Using SIESTA with PBEsol, we computed the work function, density of states near the Fermi level and surface energy of 10 films that contain tantalum. The table gives the values.

| crystal | crystal structure | film | work function (eV) | DOS within 0.2 eV of the Fermi level (states/eV per atom) | surface energy (J/m²) |
|---|---|---|---|---|---|
| Ta2AlCu(110) | Pmmm | 6.9 Å | 4.4 | 0.9 | 2.47 |
| Ta2C(11-20) | R-3m | 7.7 Å | 3.5 | 0.8 | 3.82 |
| TiTaC2(11-20) | R-3m | 4.6 Å | 3.8 | 0.6 | 4.11 |
| TaVO4(010) | Cmmm | 13.3 Å | 4.6 | 0.5 | 0.69 |
| TaMoC2(11-20) | P-6m2 | 8.9 Å | 3.8 | 0.5 | 3.45 |
| Ta3As2P(010) | Imm2 | 10.2 Å | 4.5 | 0.5 | 2.93 |
| TaMoCN(11-20) | P3m1 | 4.4 Å | 3.9 | 0.4 | 3.26 |
| TaSi3Ge2C2(11-20) | P3m1 | 8.4 Å | 4.6 | 0.3 | 0.78 |
| TaHgS2(11-20) | R-3m | 8.3 Å | 4.6 | 0.3 | 0.74 |
| Ta2WCN2(010) | Amm2 | 17.5 Å | 3.8 | 0.3 | 3.75 |

Averaged over the 6 crystals that contain carbon, the work function was 3.9 eV. For the remaining crystals the mean was 4.5 eV. As a tendency, a higher surface energy went with a smaller work function in this table. Comparing TiTaC2(11-20) with Ta2C(11-20) gave an exception. TiTaC2(11-20) had a higher surface energy, 4.11 J/m² against 3.82 J/m², and still a work function that was larger, 3.8 eV against 3.5 eV.